Here we consider 7 crystals of space group P-3m1 and report their elastic constant C11, volume per atom and maximum zone-centre phonon frequency without LO shift, which were calculated at the PET-OMat-S level with UPET.

| crystal | C11 (GPa) | volume per atom (Å³) | max. phonon at Γ, no LO shift (cm⁻¹) |
|---|---|---|---|
| NaLiHg2Te2 | 25 | 28.113 | 137.54 |
| ZnPb2Te2Se | 50 | 29.578 | 143.62 |
| In4Cu7Au | 141 | 15.798 | 185.63 |
| BaSrIn4As4 | 75 | 30.311 | 191.89 |
| Zn2Al3 | 74 | 17.667 | 243.13 |
| TiAl2Pd3 | 216 | 15.055 | 257.72 |
| Ni7IrSi4 | 339 | 11.292 | 395.25 |

At one end of the range stands Ni7IrSi4, with an elastic constant C11 of 339 GPa, and at the other NaLiHg2Te2, with 25 GPa. In most cases, a crystal with a higher maximum zone-centre phonon frequency without LO shift than another also has a higher elastic constant C11. Not every pair follows this pattern. Although Zn2Al3 has a higher maximum zone-centre phonon frequency without LO shift than In4Cu7Au, 243.13 cm⁻¹ versus 185.63 cm⁻¹, its elastic constant C11 of 74 GPa is lower than that of In4Cu7Au, which is 141 GPa.